**Crystals that contain oxygen: minimum optical phonon frequency, mean nearest-neighbour distance and effective electron mass**

I calculated the minimum optical phonon frequency, mean nearest-neighbour distance and effective electron mass of 11 crystals that contain oxygen with PBEsol, using VASP, and collected the results in the following table.

| crystal | structure | min. optical phonon at Γ (cm⁻¹) | mean nearest-neighbour distance (Å) | electron mass (mₑ) |
|---|---|---|---|---|
| Li2ScInO4 | P-3m1 | -123.7 | 1.87 | 0.40 |
| SrTaSbO6 | F-43m | -83.2 | 2.06 | 0.37 |
| RbAgO | P4/nmm | -66.5 | 2.21 | 0.64 |
| GeO2 | C2/c | -33.7 | 1.74 | 0.47 |
| Cu2WO4 | spinel | 14.2 | 1.92 | 0.44 |
| Cs2Al2Sb2O7 | P-3m1 | 38.0 | 2.00 | 0.74 |
| LaCuSeO | P4/nmm | 57.5 | 2.42 | 0.55 |
| ScSbO4 | I-4 | 58.9 | 1.89 | 1.55 |
| TiSiSn2O8 | I-4m2 | 73.8 | 1.78 | 0.43 |
| ZrHfO4 | Pban | 94.3 | 2.06 | 0.82 |
| Ca6TiO8 | Fm-3m | 127.5 | 2.19 | 1.30 |

Of all the crystals in the table, Ca6TiO8 had the highest minimum optical phonon frequency (127.5 cm⁻¹), and Li2ScInO4 had the lowest minimum optical phonon frequency (-123.7 cm⁻¹). I found that a higher minimum optical phonon frequency usually went together with a larger effective electron mass. TiSiSn2O8 and RbAgO went against this. With 73.8 cm⁻¹, TiSiSn2O8 had a higher minimum optical phonon frequency than RbAgO, which had -66.5 cm⁻¹. Even so, the effective electron mass of TiSiSn2O8, 0.43 mₑ, was smaller than that of RbAgO, 0.64 mₑ. When the phonon calculation gave an imaginary frequency, we wrote it in the table as a negative value. This indicated that the structure was not stable in the form we used.